**Maximum atomic spin moment and gap between filled and empty levels of point defects in crystals that contain silicon**

The table below lists the maximum atomic spin moment and gap between filled and empty levels of 7 point defects in crystals that contain silicon, all calculated with LDA in CP2K 2026.2.

```
crystal,crystal structure,defect,max. spin moment of an atom (μB),gap between filled and empty levels (eV)
TiSi2O6,C222,"Ti vacancy, cell of 35 atoms",0.91,0.30
Si5GeN8,I-4,"Si vacancy (site 2 of 2), cell of 55 atoms",0.56,0.27
Si,Cmcm,"Mo-doped, cell of 36 atoms",1.70,0.16
Si2GeN4,P2_1/m,"C-doped, cell of 28 atoms",0.70,0.11
Si3H,–,"Si vacancy (site 2 of 3), sheet, cell of 31 atoms",0.00,0.00
Si14GeSn,Cm,"Si vacancy (site 5 of 10), cell of 31 atoms",0.03,0.00
Si2GeO6,C2,"Ga-doped, cell of 36 atoms",0.17,0.00
```

As a rule, maximum atomic spin moment and gap between filled and empty levels rise together in this table. Mo-doped Si and the Ti vacancy in TiSi2O6 go against this tendency. Mo-doped Si has the larger maximum atomic spin moment (1.70 μB against 0.91 μB), yet its gap between filled and empty levels is smaller than that of the Ti vacancy in TiSi2O6: 0.16 eV compared with 0.30 eV.